Here are the longitudinal speed of sound and lattice parameter b I got for 6 crystals of space group Cmm2 that contain tungsten. All values were calculated in LAMMPS 22 Jul 2025 with EAM.

| crystal | longitudinal speed of sound (km/s) | b (Å) |
|---|---|---|
| TaW2Mo | 5.10 | 4.51 |
| TaAgW2 | 4.31 | 4.56 |
| W3Mo5 | 5.86 | 4.47 |
| Ta5W3 | 4.47 | 4.59 |
| TiTaW2 | 4.66 | 4.57 |
| Ta2W3Mo | 4.91 | 4.53 |

The smallest lattice parameter b belonged to W3Mo5 (4.47 Å) and the largest lattice parameter b to Ta5W3 (4.59 Å). The lattice parameter b and the longitudinal speed of sound tended to move in opposite directions: where the lattice parameter b was larger, the longitudinal speed of sound was mostly lower. One exception was Ta5W3: its lattice parameter b was larger than that of TaAgW2 (4.59 Å against 4.56 Å), yet its longitudinal speed of sound was higher (4.47 km/s against 4.31 km/s). For the 3 crystals that contain molybdenum, the lattice parameter b averaged 4.50 Å, compared with 4.57 Å for the remaining ones.